Here we collect 10 films that contain molybdenum. For each one the table gives the net spin moment per atom and mean nearest-neighbour distance, calculated with PBE using VASP.

| crystal | crystal structure | film | net moment per atom (μB) | mean nearest-neighbour distance (Å) |
|---|---|---|---|---|
| CrMoO4(100) | Cmmm | 9.7 Å | 0.5 | 1.89 |
| CoMoSi(110) | half-Heusler | 7.8 Å | 0.0 | 2.32 |
| NiMoSi(110) | half-Heusler | 4.0 Å | 0.0 | 2.35 |
| TiCoMo2Si2(110) | – | 8 Å, Ti at the surface | 0.1 | 2.38 |
| CoPtMo2Si2(110) | – | 8 Å, Pt at the surface | 0.2 | 2.39 |
| FeMo(110) | – | 9 Å, Fe at the surface | 1.3 | 2.51 |
| FeReMo(001) | – | 13 Å, Re at the surface | 0.8 | 2.56 |
| FeWMo(001) | – | 13 Å, W at the surface | 0.7 | 2.58 |
| FeMo2(001) | – | 13 Å, Mo at the surface | 0.7 | 2.58 |
| Cs2Mo(001) | Pnma | 12.6 Å | 1.8 | 4.03 |

The largest mean nearest-neighbour distance in the table belongs to Cs2Mo(001) (4.03 Å). The smallest mean nearest-neighbour distance belongs to CrMoO4(100) (1.89 Å). If you compare pairs of crystals, the one with the larger mean nearest-neighbour distance mostly also has the larger net spin moment per atom. Not every pair follows this. For FeWMo(001) the mean nearest-neighbour distance is 2.58 Å and the net spin moment per atom is 0.7 μB. For FeMo(110) they are 2.51 Å and 1.3 μB. So the larger mean nearest-neighbour distance here comes with the smaller net spin moment per atom.